For 8 crystals that contain oxygen, the longitudinal speed of sound, elastic constant C11 and transverse speed of sound were calculated with PET-OMat-S using UPET 0.3.1, and the results are given below.

| crystal | longitudinal speed of sound (km/s) | C11 (GPa) | transverse speed of sound (km/s) |
|---|---|---|---|
| Ag2O (CdI2 type) | 3.862 | 116 | 1.76 |
| MoPbO3 (cubic perovskite) | 4.978 | 198 | 2.22 |
| PrMnSO2 (P4/mmm) | 5.813 | 207 | 3.09 |
| ScMn2BiO6 (R3) | 5.701 | 234 | 3.05 |
| W3MoO12 (R-3) | 7.378 | 282 | 4.48 |
| HfVO4 (P-42_1m) | 7.037 | 285 | 3.80 |
| SrZrO3 (cubic perovskite) | 7.232 | 310 | 4.14 |
| NaNbSO2 (P4/mmm) | 7.798 | 360 | 4.45 |

Crystals with a higher elastic constant C11 mostly have a higher longitudinal speed of sound as well. The tendency does not hold for ScMn2BiO6 and PrMnSO2. Although the elastic constant C11 of ScMn2BiO6 is higher (234 GPa against 207 GPa), its longitudinal speed of sound is lower (5.701 km/s against 5.813 km/s). The highest elastic constant C11 belongs to NaNbSO2, at 360 GPa, while Ag2O has the lowest, at 116 GPa.